Point defects in crystals that contain tin compared by defect formation energy and density of states near the Fermi level

Here we collect the defect formation energy and density of states near the Fermi level of 8 point defects in crystals that contain tin. Every value was calculated with PBE+D3(BJ), using GPAW.

| crystal | crystal structure | defect | defect formation energy (eV) | DOS within 0.4 eV of the Fermi level (states/eV per atom) |
|---|---|---|---|---|
| TiSn3Se8 | P2/m | Sn vacancy (site 1 of 2), cell of 23 atoms | 2.838 | 0.415 |
| TaSnSe2S2 | P3m1 | S vacancy (next to 3 Ta), cell of 23 atoms | 3.195 | 0.272 |
| TiTaSnS6 | P3m1 | S vacancy (site 3 of 6), cell of 35 atoms | 3.370 | 0.276 |
| ReSnS4 | P-6m2 | S vacancy (next to 3 Sn), cell of 23 atoms | 1.393 | 0.493 |
| Mo3SnS8 | P-6m2 | S-on-Mo antisite (site 2 of 2), cell of 36 atoms | 5.136 | 0.153 |
| Nb3SnS8 | Imm2 | S vacancy (site 3 of 4), cell of 23 atoms | 2.662 | 0.416 |
| TaSn3Se8 | P2/m | Sn interstitial, cell of 25 atoms | 0.422 | 0.310 |
| TaSnSe4 | P2/m | Sn vacancy, cell of 23 atoms | 2.056 | 0.379 |

Looking down the defect formation energy column, the largest value belongs to the S-on-Mo antisite in Mo3SnS8 (5.136 eV) and the smallest to the Sn interstitial in TaSn3Se8 (0.422 eV). A higher defect formation energy mostly goes with a lower density of states near the Fermi level in this table, although the trend is not strict.

The S vacancy in Nb3SnS8 goes against this: its defect formation energy is higher than that of the Sn interstitial in TaSn3Se8 (2.662 eV against 0.422 eV), yet its density of states near the Fermi level is higher (0.416 states/eV per atom against 0.310 states/eV per atom). Taking the 5 crystals that contain sulfur on their own, their defect formation energy averages 3.151 eV. For the remaining crystals the mean is 1.772 eV.